We calculated the mean nearest-neighbour distance and work function of 8 films that contain gallium with PBEsol in GPAW. The results are collected in the table below.

\begin{tabular}{lrrrr}
\hline
crystal & crystal structure & film & mean nearest-neighbour distance (Å) & work function (eV) \\
\hline
Al2Ga(100) & C2/m & 21.0 Å & 2.83 & 4.13 \\
ScNbGa2(110) & P4/mmm & 8.2 Å & 2.81 & 3.83 \\
ZnAl4Ga5(10-10) & – & 8 Å, Zn at the surface & 2.73 & 4.18 \\
Ta2AlGa4In(100) & – & 8 Å, In at the surface & 2.71 & 4.46 \\
Ga3In(0001) & – & 12 Å, In at the surface & 2.68 & 4.27 \\
LiGaGe(11-20) & P6\_3mc & 6.3 Å & 2.60 & 4.54 \\
SrGaCu2(11-20) & R-3m & 4.2 Å & 2.58 & 3.31 \\
Li2GaRh(110) & F-43m & 6.3 Å & 2.50 & 3.73 \\
\hline
\end{tabular}

Knowing the mean nearest-neighbour distance of a crystal in this table does not tell us much about its work function. The work function is largest for LiGaGe(11-20), at 4.54 eV, and smallest for SrGaCu2(11-20), at 3.31 eV.